Using revPBE within GPAW, we calculated the minimum direct gap and mean nearest-neighbour distance of 15 crystals that contain gallium. The results are collected in the table.

| crystal | minimum direct gap (eV) | mean nearest-neighbour distance (Å) |
|---|---|---|
| AlGa3Sb2P2 (Amm2) | 0.168 | 2.51 |
| GaInN2 (P3m1) | 0.158 | 2.04 |
| YAl2GaN4 (P3m1) | 2.392 | 1.97 |
| Ga8As3P5 (Pm) | 0.814 | 2.43 |
| GaN (zinc blende) | 1.357 | 2.00 |
| LuAl2GaO6 (R3) | 3.604 | 1.96 |
| Ga3As2P (P3m1) | 0.394 | 2.47 |
| AlGa2InO6 (R3) | 2.378 | 1.97 |
| Al2GaSb2As (Imm2) | 0.443 | 2.58 |
| YAlGaN3 (Imm2) | 1.290 | 2.12 |
| AlGa3As2P2 (Amm2) | 0.958 | 2.44 |
| ScAlGaN3 (Imm2) | 2.026 | 2.10 |
| ScAlGaN3 (I4mm) | 0.933 | 2.06 |
| ScAl2GaO6 (R3) | 4.069 | 1.93 |
| AlGaInN3 (Imm2) | 1.119 | 2.11 |

The largest mean nearest-neighbour distance in the table, 2.58 Å, belongs to Al2GaSb2As, and the smallest, 1.93 Å, to ScAl2GaO6. The mean nearest-neighbour distance generally runs counter to the minimum direct gap, being smaller in crystals whose minimum direct gap is larger. One departure from the trend concerns AlGa3As2P2 and GaInN2: the minimum direct gap of AlGa3As2P2 is larger (0.958 eV versus 0.158 eV), yet its mean nearest-neighbour distance (2.44 Å) is larger than that of GaInN2 (2.04 Å).